# Computed band gaps for a set of crystals of space group R-3

For 18 crystals of space group R-3, the band gaps were calculated with r2SCAN+rVV10, using VASP. The table collects the results. The structures used here come from an earlier relaxation with PBEsol. No calculation enters the mean atomic mass, which is fixed by the formula of each crystal.

| crystal | band gap (eV) | mean atomic mass (u) |
|---|---|---|
| TiGeO3 | 1.262 | 33.7 |
| Li2MgC2O6 | 5.126 | 14.4 |
| MgTiO3 | 4.087 | 24.0 |
| HfCdB2O6 | 4.619 | 40.9 |
| AlGaO3 | 4.816 | 28.9 |
| SICl | 1.539 | 64.8 |
| Al2O3 | 6.611 | 20.4 |
| TiSnO3 | 1.260 | 42.9 |
| SeICl | 1.221 | 80.4 |
| Li8GeO6 | 4.980 | 14.9 |
| La2AlFeO6 | 0.000 | 45.7 |
| IClO | 1.333 | 59.4 |
| MgAg2C2O6 | 1.869 | 32.7 |
| La2CrNiO6 | 0.000 | 48.5 |
| Al3GaO6 | 5.535 | 24.7 |
| La2PtSiO6 | 0.000 | 59.7 |
| Al3InO6 | 4.505 | 29.2 |
| ScGa3O6 | 4.010 | 35.0 |

As a rule, though not without exceptions, a larger band gap goes with a lower mean atomic mass in this table. Compare SICl with La2AlFeO6: a larger band gap for SICl (1.539 eV against 0.000 eV) comes with a higher mean atomic mass (64.8 u against 45.7 u). The 3 crystals that contain lanthanum have a mean band gap of 0.000 eV, the others one of 3.518 eV.